**Elastic constant C12, elastic constant C33, elastic constant C13 and shear modulus of crystals of space group P31m from calculation**

The elastic constant C12, elastic constant C33, elastic constant C13 and shear modulus in this table belong to 13 crystals of space group P31m and result from calculations with PET-OMAD-S in UPET 0.3.1.

\begin{tabular}{lrrrr}
\hline
crystal & C12 (GPa) & C33 (GPa) & C13 (GPa) & shear modulus (GPa) \\
\hline
Ca6Sb3Br2Cl & 20 & 51 & 20 & 8 \\
ZnHg5Te6 & 38 & 76 & 29 & 13 \\
GaIn5As6 & 42 & 106 & 30 & 25 \\
GaIn5P6 & 49 & 130 & 37 & 32 \\
Al5InP6 & 58 & 156 & 43 & 39 \\
In6PN5 & 89 & 200 & 75 & 45 \\
Ga6PN5 & 104 & 326 & 72 & 90 \\
GaIn5N6 & 109 & 243 & 84 & 58 \\
Sc3GaIn2N6 & 117 & 167 & 111 & 51 \\
Al6PN5 & 121 & 304 & 89 & 92 \\
HfTaN & 133 & 376 & 150 & 118 \\
TiTaN & 140 & 377 & 151 & 122 \\
Sc5AlN6 & 168 & 292 & 92 & 74 \\
\hline
\end{tabular}

You can see a tendency for the elastic constant C33 to be higher where the shear modulus is higher. Sc3GaIn2N6 does not fit this tendency: its shear modulus is higher than that of In6PN5 (51 GPa against 45 GPa), yet its elastic constant C33 is lower, 167 GPa against 200 GPa.

Averaged over the 8 crystals that contain nitrogen, the elastic constant C33 comes to 286 GPa. The other crystals give a mean of 104 GPa. Take the series GaIn5N6 243 GPa, GaIn5P6 130 GPa, GaIn5As6 106 GPa: one element moves down its group, and the elastic constant C33 goes down at every step. TiTaN has the highest elastic constant C33 in the table, 377 GPa, and Ca6Sb3Br2Cl has the lowest, 51 GPa.